## Computed density of states near the Fermi level and change in volume per atom of point defects in crystals that contain scandium

For 8 point defects in crystals that contain scandium, the density of states near the Fermi level and change in volume per atom were computed with the unnamed code using HSE06. The values are collected in the table below.

```
crystal  crystal structure                      defect  DOS within 0.4 eV of the Fermi level (states/eV per atom)  change in volume (%)
Sc2C             CdI2 type                      25% Ge                                                        0.6                11.007
Sc4Ge3               I-43d                    8.33% Sn                                                        0.4                 1.555
Sc3GeN2           P6_3/mmc   C-doped, cell of 36 atoms                                                        0.2                 1.096
ScS              rock salt                    6.25% Se                                                        0.4                 1.044
Sc3InN               Pm-3m   C-doped, cell of 40 atoms                                                        0.4                 0.733
ScB2                P6/mmm  Lu-doped, cell of 54 atoms                                                        0.2                 0.713
Sc2BiP            P6_3/mmc  Sb-doped, cell of 32 atoms                                                        0.3                -0.333
Sc7P3               P6_3mc  Nb-doped, cell of 40 atoms                                                        0.5                -0.969
```

Across these crystals, density of states near the Fermi level and change in volume per atom appear to vary independently of one another.